# Calculated maximum atomic spin moments of crystals that contain antimony

PBE calculations in PySCF 2.15.1 gave the maximum atomic spin moments listed here for 7 crystals that contain antimony. The crystal structures were relaxed beforehand with PBEsol. Mean atomic mass comes from the formula, not from the calculations.

\begin{tabular}{lrrr}
\hline
crystal & structure & max. spin moment of an atom (μB) & mean atomic mass (u) \\
\hline
Sr2VSbO6 & P4/mmm & 1.634 & 44.4 \\
Eu2CuAgSb2 & P-6m2 & 7.016 & 119.8 \\
YMn2Sb2 & P-3m1 & 4.014 & 88.5 \\
CrSb & NiAs type & 3.214 & 86.9 \\
YbMn2Sb2 & P-3m1 & 4.197 & 105.3 \\
GdAuSb2 & P4/nmm & 7.069 & 149.4 \\
LuMn2Sb2 & P-3m1 & 3.963 & 105.7 \\
\hline
\end{tabular}

Crystals with a higher mean atomic mass mostly have a larger maximum atomic spin moment as well. Compare LuMn2Sb2 and YMn2Sb2: the mean atomic mass is 105.7 u against 88.5 u, so higher for LuMn2Sb2, but the maximum atomic spin moment of LuMn2Sb2, 3.963 μB, is smaller than the 4.014 μB of YMn2Sb2.